Results for crystals that contain boron: elastic constant C13, Debye temperature, density and longitudinal speed of sound

Each of the 11 crystals that contain boron below was calculated with PBEsol in CP2K 2026.2, and the table gives the resulting elastic constant C13, Debye temperature, density and longitudinal speed of sound.

| crystal | structure | C13 (GPa) | elastic Debye temperature (K) | density (g/cm³) | longitudinal speed of sound (km/s) |
|---|---|---|---|---|---|
| TaSi2B | P3m1 | 139.8 | 425.19 | 7.5 | 5.906 |
| GaBAsP | R3m | 42.4 | 514.39 | 4.5 | 6.615 |
| WB2 | P6/mmm | 273.3 | 569.06 | 13.1 | 6.504 |
| AlBAsN | R3m | 46.3 | 696.29 | 4.2 | 8.185 |
| HfB2 | P6/mmm | 126.0 | 728.41 | 11.4 | 7.307 |
| MoB2 | P6/mmm | 244.2 | 767.98 | 7.5 | 8.526 |
| YB2 | P6/mmm | 85.1 | 796.94 | 5.1 | 8.636 |
| NbB2 | P6/mmm | 195.4 | 875.60 | 6.9 | 9.192 |
| GaB2PN2 | I-4m2 | 132.3 | 917.45 | 4.3 | 9.778 |
| VB2 | P6/mmm | 134.0 | 1156.66 | 5.2 | 11.045 |
| TiB2 | P6/mmm | 107.3 | 1232.89 | 4.6 | 11.688 |

On the whole, the longitudinal speed of sound rises with the Debye temperature: where the Debye temperature is higher, the longitudinal speed of sound tends to be higher too. WB2 and GaBAsP go the other way. Although the Debye temperature of WB2 is higher (569.06 K versus 514.39 K), its longitudinal speed of sound of 6.504 km/s is lower than the 6.615 km/s found for GaBAsP.